Gallium vacancies and their calculated maximum shift of a host atom and outward shift of the neighbours

For 10 gallium vacancies, the table gives the maximum shift of a host atom and outward shift of the neighbours as obtained from r2SCAN+rVV10 calculations carried out with the unnamed plane-wave code.

```
crystal,crystal structure,defect,max. shift of a host atom (Å),mean outward shift of neighbours (Å)
Al4Ga4Sb5As3,Cm,"Ga vacancy (site 2 of 4), cell of 31 atoms",0.6,-0.219
Al3Ga5N8,P3m1,"Ga vacancy (site 5 of 5), cell of 47 atoms",0.2,0.179
Mn2Ga2S5,P-3m1,"Ga vacancy, cell of 35 atoms",0.2,-0.120
Lu3GaO6,R-3,"Ga vacancy (site 2 of 2), cell of 39 atoms",0.2,0.156
GaIn3Se4,P3m1,"Ga vacancy, cell of 31 atoms",1.1,-0.516
Ga8Se5S3,P3m1,"Ga vacancy (site 1 of 8), cell of 47 atoms",0.5,0.010
GaInS3,R3c,"Ga vacancy, cell of 39 atoms",0.2,0.074
Sc3Ga2InN6,Cm,"Ga vacancy (site 2 of 2), cell of 23 atoms",0.2,0.143
Ga2InSbAs2,Imm2,"Ga vacancy, −1% biaxial strain in the (001) plane, cell of 29 atoms",0.5,-0.277
Al4Ga3AsP6,R3m,"Ga vacancy (next to 3 As and 1 P), cell of 55 atoms",0.2,-0.138
```

If the crystals are compared in pairs, the one with the larger maximum shift of a host atom mostly has the smaller outward shift of the neighbours. The Ga vacancy in Ga8Se5S3 and the Ga vacancy in Al4Ga3AsP6 go against this trend. The Ga vacancy in Ga8Se5S3 has the larger maximum shift of a host atom of the two (0.5 Å against 0.2 Å), yet its outward shift of the neighbours, 0.010 Å, is larger than that of the Ga vacancy in Al4Ga3AsP6, -0.138 Å. Taking the 3 crystals that contain arsenic as one group and the rest as another, the mean outward shift of the neighbours comes to -0.211 Å and -0.011 Å.